## A table of minimum direct gaps for crystals that contain barium

We calculated the minimum direct gaps of 7 crystals that contain barium with RS-DDH, using VASP, and collected the results in the table below. Before the calculations, each structure was relaxed with r2SCAN. The mean atomic mass is not a calculated result. It follows from the formula.

| crystal | structure | mean atomic mass (u) | minimum direct gap (eV) |
|---|---|---|---|
| Ba2HfO4 | I4/mmm | 74 | 5.8 |
| Ba2GeO4 | I4/mmm | 59 | 5.2 |
| BaTiO3 | Amm2 | 47 | 4.4 |
| Ba2HfTiO6 | P4/mmm | 60 | 3.6 |
| Ba2PbO4 | I4/mmm | 78 | 3.6 |
| Ba3PtO4 | I4/mmm | 84 | 3.4 |
| BaSrTe2 | R-3m | 120 | 3.3 |

As a rule, a higher mean atomic mass comes with a smaller minimum direct gap here, with some exceptions. Compare Ba2HfO4 and BaTiO3. The mean atomic mass is 74 u for Ba2HfO4 and 47 u for BaTiO3, so Ba2HfO4 has the higher mean atomic mass. Still, its minimum direct gap of 5.8 eV is larger than the 4.4 eV of BaTiO3. The range of minimum direct gap runs from 3.3 eV for BaSrTe2 up to 5.8 eV for Ba2HfO4.